## Calculated degrees of spin polarisation near the Fermi level for crystals that contain silver

The table below lists the degrees of spin polarisation near the Fermi level of 14 crystals that contain silver, calculated with PBEsol in FLEUR. The crystal structures had been relaxed with PBE beforehand. Unlike the other columns, the mean atomic mass is derived from the formula alone and not from the calculations.

```
crystal                mean atomic mass (u)  degree of spin polarisation (%)
Cd3CoAgAu3 (P4mm)                     136.9                               47
AgRu (WC type)                        104.5                                1
CoAg (R-3m)                            83.4                               73
PrAg2Si2 (I4/mmm)                      82.6                               90
FeAg (P4/mmm)                          81.9                               71
GaFe2Ag4Si (R-3m)                      80.1                               75
Mn2GaAg4Si (R-3m)                      79.9                               15
CoCu2Ag (Pmmm)                         73.5                               68
CoCu2Ag (P4/mmm)                       73.5                               68
MnAgSi (half-Heusler)                  63.6                               66
MnAl2Ag (P4/mmm)                       54.2                               15
Mn2Al4NiAg (Pmmm)                      48.0                               19
Rb2TiAgF6 (Fm-3m)                      44.1                               97
K2FeAgH6 (P4/mmm)                      24.8                               81
```

The highest degree of spin polarisation near the Fermi level in the table belongs to Rb2TiAgF6 (97 %), whereas the lowest degree of spin polarisation near the Fermi level is found for AgRu (1 %). Within this set, the mean atomic mass shows no evident dependence on the degree of spin polarisation near the Fermi level.